This table holds calculated lattice parameter a, formation energy and density for 9 crystals of space group Pmmn that contain antimony. The method was MACE-MPA-0, and the program was MACE 0.3.16. Mean atomic mass comes from the formula, not from the calculations.

| crystal | mean atomic mass (u) | a (Å) | formation energy (eV/atom) | density (g/cm³) |
|---|---|---|---|---|
| Gd4BiSbO4 | 102 | 3.89 | -2.7567 | 8.205 |
| LiSbSe2 | 72 | 4.06 | -0.6384 | 5.001 |
| GaSb | 96 | 5.58 | 0.0173 | 6.608 |
| NaSbSe2 | 76 | 4.17 | -0.6342 | 4.774 |
| Li6BiSb | 47 | 4.70 | -0.5865 | 4.225 |
| InAu2Sb | 158 | 4.45 | -0.1473 | 10.991 |
| Ru3Sb | 106 | 4.44 | 0.1262 | 11.795 |
| Ni3Sb | 74 | 4.30 | -0.1504 | 9.612 |
| Cu3Sb | 78 | 4.33 | 0.0717 | 8.646 |

In most cases, where the formation energy is higher, the lattice parameter a is larger. Not all pairs follow the trend. Cu3Sb has a higher formation energy than Li6BiSb (0.0717 eV/atom vs. -0.5865 eV/atom). Its lattice parameter a is smaller, though: 4.33 Å vs. 4.70 Å. Ru3Sb and GaSb are another exception. Ru3Sb has the higher formation energy, 0.1262 eV/atom against 0.0173 eV/atom. Yet its lattice parameter a is smaller, 4.44 Å against 5.58 Å. The lattice parameter a spans from 3.89 Å for Gd4BiSbO4 to 5.58 Å for GaSb.